The table lists the distance to the site's neighbours and change in volume per atom of 10 point defects in crystals that contain cadmium. All values were calculated with LDA in VASP 6.6.1.

```
crystal     crystal structure                      defect  mean distance to neighbours (Å)  change in volume (%)
CdHgS2                     Cm                    8.33% Cl                             2.75                   2.3
ZnCdTe2                 P-4m2  Hg-doped, cell of 32 atoms                             2.79                   1.3
Zn2CdSe3                 P3m1  Cl-doped, cell of 24 atoms                             2.62                   0.9
MgZn3Cd2O6               P3m1  In-doped, cell of 36 atoms                             2.06                   0.3
Ga2Cd3SnO8                 Cm                     6.25% N                             2.07                   0.2
Zn5CdTe3S3               P3m1  Bi-doped, cell of 36 atoms                             2.61                  -0.1
Cd8Se3S5                   Pm  Ga-doped, cell of 32 atoms                             2.39                  -0.2
BaCdAsF                P4/nmm  Cu-doped, cell of 32 atoms                             2.78                  -1.5
CdHg2Te3                 C222  Zn-doped, cell of 24 atoms                             2.63                  -1.8
Li4Mg3Cd                 R-3m                    8.33% Au                             2.95                  -2.0
```

The change in volume per atom shows no clear trend with the distance to the site's neighbours. Li4Mg3Cd with 8.33% Au has the largest distance to the site's neighbours, at 2.95 Å, and In-doped MgZn3Cd2O6 the smallest, at 2.06 Å.